A computational survey of elastic constant C11 and density in crystals that contain nitrogen

Using MACE-MPA-0 within MACE, we calculated the elastic constant C11 and density of 18 crystals that contain nitrogen. The results are collected in the table.

```
crystal       structure  C11 (GPa)  density (g/cm³)
TaW2N3            P-62m      716.3            16.15
Hf3Nb2MoN6        P-3m1      399.4            11.03
TaNb2CN2          P-3m1      447.6            10.12
TaNb2CrN4          R-3m      381.6             9.53
TiMo3N4           P-3m1      618.9             8.18
Nb3CN2            P-3m1      449.5             7.92
ZrNb5CN5           P4mm      456.6             7.77
Y2In3N5            R-3m      272.9             7.14
Hf3Ge3N8            P-6      121.1             6.94
ZrTi3VN5           I4mm      436.8             5.84
AlGa2BAs2N2        P3m1      128.8             4.95
BeGeN2            I-42d      313.3             4.81
ZnSi2GeN4           I-4      262.7             4.49
Al4Ga4AsP3N4        R3m      139.5             3.94
RbScCuN2          P-4m2       80.8             3.82
CsAuC2N2            R-3       12.2             3.63
RbScFeN2          P-4m2       84.3             3.61
Al6As3P2N          P31m      125.7             3.25
```

With some exceptions, the crystals with a higher density also show a higher elastic constant C11. This tendency is not without exceptions. Although Hf3Nb2MoN6 has the higher density (11.03 g/cm³ against 7.77 g/cm³ for ZrNb5CN5), its elastic constant C11 of 399.4 GPa is lower than that of ZrNb5CN5, 456.6 GPa. Separating the 3 crystals that contain tantalum from the rest gives mean density values of 11.93 g/cm³ and 5.82 g/cm³, respectively. The density ranges from 3.25 g/cm³ for Al6As3P2N to 16.15 g/cm³ for TaW2N3.